# Point defects in crystals that contain tantalum and their change in volume per atom, density of states near the Fermi level and distance to the site's neighbours

Each row of the table is one of 20 point defects in crystals that contain tantalum. The columns give the change in volume per atom, density of states near the Fermi level and distance to the site's neighbours. These are results of PBEsol calculations in the unnamed code.

| crystal | crystal structure | defect | change in volume (%) | DOS within 0.4 eV of the Fermi level (states/eV per atom) | mean distance to neighbours (Å) |
|---|---|---|---|---|---|
| Ta | bcc | Y-doped, cell of 32 atoms | 1.296 | 1.29 | 2.94 |
| TiTaSi4 | F222 | Ge-doped, cell of 36 atoms | 0.456 | 0.28 | 2.84 |
| Ta4Ru3W | I4/mmm | Zr-doped, cell of 32 atoms | 0.491 | 0.82 | 2.77 |
| Ta3NiSi4 | Pm | 6.25% As | 0.707 | 0.46 | 2.59 |
| Ta2Nb2AsP3 | Cm | 25% Mo | -1.057 | 0.28 | 2.52 |
| TaNb3Se8 | P2/m | V-doped, cell of 24 atoms | -1.595 | 0.65 | 2.49 |
| Ta2NbP3 | Amm2 | W-doped, cell of 30 atoms | -0.654 | 0.20 | 2.49 |
| TaNbMo4P6 | Cm | S-doped, cell of 24 atoms | -0.078 | 0.44 | 2.46 |
| Zr2TaNb5N5 | Pmm2 | Sb-doped, cell of 26 atoms | 2.425 | 0.52 | 2.42 |
| ZrTa3C4 | Pm-3m | Si-doped, cell of 32 atoms | 3.047 | 0.32 | 2.41 |
| HfTa2C3 | I4/mmm | O-doped, cell of 30 atoms | 0.183 | 0.28 | 2.32 |
| Ta2VC3 | Immm | Pb-doped, cell of 30 atoms | 2.668 | 0.38 | 2.31 |
| TaNbVN3 | P-6 | 11.1% S | 5.647 | 0.35 | 2.30 |
| HfTa4C5 | R-3m | N-doped, cell of 40 atoms | -0.235 | 0.28 | 2.27 |
| Ta3NbC4 | Cmmm | Sn-doped, cell of 32 atoms | 1.164 | 0.32 | 2.25 |
| TiTaC | Imma | Sc-doped, cell of 24 atoms | 1.568 | 0.63 | 2.24 |
| TaNbC2 | Cm | Ti-doped, cell of 24 atoms | -0.764 | 0.33 | 2.20 |
| Ta3V3B4 | P2/m | 12.5% N | -0.937 | 0.33 | 2.16 |
| Ta5NbC3 | Cm | 20% V | -3.317 | 0.40 | 2.07 |
| Ta2F | Fmmm | C-doped, cell of 36 atoms | -0.163 | 0.68 | 2.06 |

The density of states near the Fermi level ranges from 0.20 states/eV per atom for W-doped Ta2NbP3 to 1.29 states/eV per atom for Y-doped Ta. For these crystals, knowing the change in volume per atom does not help to guess the density of states near the Fermi level.